## Maximum zone-centre phonon frequency without LO shift, lattice parameter a and minimum direct gap in a set of crystals with the zinc-blende structure

For 6 crystals with the zinc-blende structure, the maximum zone-centre phonon frequency without LO shift, lattice parameter a and minimum direct gap were calculated with PW91 using VASP 6.6.1, and the results are given below. The mean atomic mass was not calculated with the method above. It follows from the chemical formula.

| crystal | max. phonon at Γ, no LO shift (cm⁻¹) | a (Å) | minimum direct gap (eV) | mean atomic mass (u) |
|---|---|---|---|---|
| GaN | 515.80 | 4.55 | 1.560 | 41.87 |
| CdTe | 131.40 | 6.62 | 0.572 | 120.00 |
| SiC | 774.39 | 4.38 | 4.556 | 20.05 |
| GaP | 344.11 | 5.50 | 1.566 | 50.35 |
| AlN | 638.32 | 4.40 | 4.041 | 20.49 |
| AlSb | 304.86 | 6.23 | 1.274 | 74.37 |

As a tendency, the minimum direct gap decreases as the lattice parameter a increases, so crystals with a larger lattice parameter a mostly show a smaller minimum direct gap. Compared with GaN, GaP has a larger lattice parameter a (5.50 Å against 4.55 Å) but a larger minimum direct gap (1.566 eV against 1.560 eV), which runs against the trend. The minimum direct gap of SiC, 4.556 eV, is the largest value in the table, and that of CdTe, 0.572 eV, is the smallest.